**Calculated minimum direct gaps for crystals of four elements**

We calculated minimum direct gaps for 12 crystals of four elements. The method was r2SCAN and the program was the unnamed code. The results are collected in the table below. The atomic positions and cell shapes had already been relaxed with PBE+D3(BJ). The present calculations start from those structures. One column needs no calculation at all. The mean atomic mass comes straight from the chemical formula.

| crystal | structure | mean atomic mass (u) | minimum direct gap (eV) |
|---|---|---|---|
| ZrHfSi2O8 | C2/m | 38 | 3.2 |
| CdHgH3F | Amm2 | 56 | 2.3 |
| ZnHgH3F | Amm2 | 48 | 2.2 |
| Zr2Cd2P3Cl3 | C2/m | 61 | 1.0 |
| MgHgH3F | Amm2 | 41 | 1.0 |
| YPbPI2 | P-6m2 | 116 | 1.0 |
| KYI2F2 | R3m | 70 | 0.9 |
| GaIn3Se3S | Pm | 85 | 0.9 |
| Sb2TeSeS | P2/m | 96 | 0.6 |
| TiSn2Se3S3 | P3m1 | 69 | 0.5 |
| Ta2NiP3F3 | Cm | 63 | 0.4 |
| BiSbTe2Se | R3m | 133 | 0.2 |

The minimum direct gap is largest for ZrHfSi2O8 (3.2 eV) and smallest for BiSbTe2Se (0.2 eV). Sorting the rows by mean atomic mass reveals a pattern. Crystals whose mean atomic mass is higher tend to have a minimum direct gap that is smaller, though not in every case. YPbPI2 and Ta2NiP3F3 go against this tendency. YPbPI2 has the higher mean atomic mass of the two (116 u and 63 u), but its minimum direct gap of 1.0 eV is larger than that of Ta2NiP3F3, which is 0.4 eV. Of the crystals in the table, 4 contain selenium. These have a mean minimum direct gap of 0.6 eV. The other crystals have a mean of 1.5 eV.